The table lists 7 crystals of space group Pca2_1 with their lattice parameter c, mean nearest-neighbour distance, lattice parameter b and band gap. We calculated these values with LDA, using CP2K. Measured band gaps are usually larger than those from LDA.

| crystal | c (Å) | mean nearest-neighbour distance (Å) | b (Å) | band gap (eV) |
|---|---|---|---|---|
| ZrO2 | 5.028 | 2.053 | 5.0148 | 3.819 |
| AlBN2 | 4.399 | 1.651 | 5.8445 | 4.491 |
| ZrS2 | 6.030 | 2.494 | 5.9598 | 0.762 |
| GaAlN2 | 5.064 | 1.886 | 6.2425 | 3.220 |
| ZrSe2 | 6.337 | 2.615 | 6.2936 | 0.426 |
| InAlN2 | 5.254 | 1.939 | 6.6863 | 1.706 |
| ScAlN2 | 4.547 | 1.924 | 6.9930 | 1.151 |

Crystals with a larger mean nearest-neighbour distance tend to have a larger lattice parameter c. The trend is not strict. An exception appears for ZrO2 and GaAlN2. Their mean nearest-neighbour distances are 2.053 Å and 1.886 Å, so the mean nearest-neighbour distance of ZrO2 is larger. Their lattice parameters c are 5.028 Å and 5.064 Å, so the lattice parameter c of ZrO2 is smaller. Among these crystals, the lattice parameter c is largest for ZrSe2 (6.337 Å). It is smallest for AlBN2 (4.399 Å).